The calculations used PBEsol as implemented in VASP. They were carried out for 9 single layers that contain tellurium. The table gives the resulting mean nearest-neighbour distance and density of states near the Fermi level.

\begin{tabular}{lrr}
\hline
crystal & mean nearest-neighbour distance (Å) & DOS within 0.2 eV of the Fermi level (states/eV per atom) \\
\hline
InGeSbTe4 & 2.916 & 0.39 \\
HfTiTe6 & 2.849 & 0.38 \\
GaSbTe2Se & 2.793 & 0.35 \\
NbW3Te2Se6 & 2.564 & 0.52 \\
HfMo2TeSe5 & 2.562 & 0.25 \\
TaWTe2S2 & 2.521 & 0.62 \\
Nb2W2Te3SeS4 & 2.501 & 0.67 \\
CoTe & 2.452 & 1.14 \\
Pt2TeS & 2.451 & 0.56 \\
\hline
\end{tabular}

InGeSbTe4 has the largest mean nearest-neighbour distance of the table, 2.916 Å. Pt2TeS has the smallest, 2.451 Å. In most pairs of crystals, the one with the larger mean nearest-neighbour distance has the lower density of states near the Fermi level.

Compare InGeSbTe4 with HfMo2TeSe5. InGeSbTe4 has the larger mean nearest-neighbour distance of the two, 2.916 Å against 2.562 Å. Its density of states near the Fermi level is still higher, 0.39 states/eV per atom against 0.25 states/eV per atom. This pair is an exception. The mean nearest-neighbour distance is almost equal for CoTe and Pt2TeS, at 2.452 Å and 2.451 Å. The density of states near the Fermi level is not. It is 1.14 states/eV per atom for CoTe and 0.56 states/eV per atom for Pt2TeS.